**Calculated formation energy and maximum atomic spin moment of crystals that contain iron**

For 11 crystals that contain iron, the table gives the formation energy and maximum atomic spin moment, all calculated in VASP 6.6.1 at the PBE level.

```
crystal      structure  formation energy (eV/atom)  max. spin moment of an atom (μB)
Al7Fe3Ge3     P6_3/mmc                       -0.18                               0.0
SrMn12Fe         Fm-3c                        0.23                               0.0
Zr3Fe3Si5Sn       Immm                       -0.60                               1.2
Fe5SiC2           Fmm2                        0.09                               1.5
V2Fe8Co13B6      Fm-3m                       -0.22                               1.7
Mn4Fe2B          Fd-3m                        0.07                               2.2
Mg16Fe12Hg          Cm                        0.18                               2.3
YFe3Sn2          P-62m                       -0.13                               2.3
CaZnFe          Pmc2_1                        0.09                               2.5
CaFe6Bi2          P3m1                        0.27                               2.7
MnFeF4            Cmmm                       -2.15                               4.5
```

There is no clear connection between the maximum atomic spin moment and the formation energy for these crystals. At 0.27 eV/atom, the formation energy of CaFe6Bi2 is the highest formation energy here. The lowest formation energy is that of MnFeF4, at -2.15 eV/atom.